The table below gathers 12 crystals that contain nickel and gives their density, formation energy and mean nearest-neighbour distance, all calculated with SevenNet-0 in SevenNet 0.13.0.

```
crystal             density (g/cm³)  formation energy (eV/atom)  mean nearest-neighbour distance (Å)
Cs2Ni3Se4 (Fmmm)              5.018                     -0.6595                                2.633
CoNiSi3Ge (R3m)               5.606                     -0.3785                                2.332
Fe2CoNi (Pmmm)                8.370                     -0.0474                                2.515
VNi2Sn (Heusler)              8.640                     -0.1458                                2.617
Al3NiRh2 (P4/mmm)             7.295                     -0.9519                                2.567
CoNiCu2 (Imm2)                8.989                      0.0934                                2.494
MnNiSb (I-4m2)                7.528                     -0.1787                                2.564
Ti4CrFe2Ni (R3m)              6.471                     -0.3956                                2.528
In2NiCu2Ag (P-6m2)            8.964                      0.0870                                2.610
Fe2NiPt (P4/mmm)             12.047                     -0.1041                                2.561
NiPt (R-3m)                  15.606                     -0.0263                                2.628
LaZnNi (P-62m)                7.303                     -0.3907                                2.763
```

At one end of the range stands NiPt, whose density of 15.606 g/cm³ is the highest here. At the other end is Cs2Ni3Se4, with 5.018 g/cm³. There is a general trend linking the two properties. Crystals whose density is higher mostly have a formation energy that is higher too. Not every crystal follows suit. Although Al3NiRh2 exceeds CoNiSi3Ge in density, with 7.295 g/cm³ against 5.606 g/cm³, its formation energy of -0.9519 eV/atom is lower than that of CoNiSi3Ge, which is -0.3785 eV/atom. Another counterexample comes from Fe2NiPt and In2NiCu2Ag. Although Fe2NiPt has a higher density (12.047 g/cm³ versus 8.964 g/cm³), its formation energy is lower than that of In2NiCu2Ag, at -0.1041 eV/atom against 0.0870 eV/atom. Although Al3NiRh2 and LaZnNi share almost the same density, namely 7.295 g/cm³ and 7.303 g/cm³, they differ markedly in formation energy, with -0.9519 eV/atom and -0.3907 eV/atom.